This entry records the formation energy and mean nearest-neighbour distance of 9 crystals that contain zirconium. The values came from r2SCAN calculations run in the unnamed plane-wave code. Unlike the other columns, the mean atomic mass followed directly from the formula.

```
crystal              formation energy (eV/atom)  mean nearest-neighbour distance (Å)  mean atomic mass (u)
Zr2V2ReW (C2/m)                           -0.26                                2.766                   109
Zr3Si (P4_2/n)                            -0.61                                2.769                    75
Zr3Ti3SiGe2 (P-62m)                       -0.86                                2.681                    66
ZrTiNbN3 (Imm2)                           -1.65                                2.173                    46
Ba2ZrSnO6 (P4/mmm)                        -3.04                                2.243                    58
Mg2ZrTi3O10 (Cm)                          -3.32                                1.916                    28
MgZrO3 (R3c)                              -3.39                                2.040                    33
Sr2ZrTiO6 (P4/mmm)                        -3.49                                2.148                    41
ZrHfO4 (P2_1)                             -3.77                                2.081                    56
```

Zr3Si came out with the largest mean nearest-neighbour distance (2.769 Å), while Mg2ZrTi3O10 had the smallest mean nearest-neighbour distance (1.916 Å). Crystals with a higher mean atomic mass mostly had a larger mean nearest-neighbour distance as well. Against this tendency, the mean nearest-neighbour distance of Zr2V2ReW (2.766 Å) was smaller than that of Zr3Si (2.769 Å), even though Zr2V2ReW had the higher mean atomic mass (109 u against 75 u).